## Calculated longitudinal speeds of sound: crystals that contain gold

The table below collects the longitudinal speeds of sound for 11 crystals that contain gold, computed with CHGNet 0.3.0 in the chgnet package. Mean atomic mass is different: there is no calculation behind it, just the chemical formula.

```
crystal     structure  longitudinal speed of sound (km/s)  mean atomic mass (u)
Au3Pt      Cu3Au type                                 3.1                   196
AuPt           P4/mmm                                 3.5                   196
TaAu           P4/mmm                                 3.5                   189
Au3Pd           P-6m2                                 2.8                   174
Au3Pd      Cu3Au type                                 3.1                   174
YAu         CsCl type                                 2.9                   143
CuAu           P4/mmm                                 3.3                   130
Ag3Au      Cu3Au type                                 3.0                   130
AuPd3            Cmmm                                 3.6                   129
Ga2Au    antifluorite                                 2.9                   112
Be5Au           F-43m                                 4.9                    40
```

Knowing the mean atomic mass of one of these crystals wouldn't let us guess its longitudinal speed of sound with any confidence. If we look down the longitudinal speed of sound column, Be5Au has the highest longitudinal speed of sound, 4.9 km/s, while Au3Pd (P-6m2) has the lowest longitudinal speed of sound, 2.8 km/s.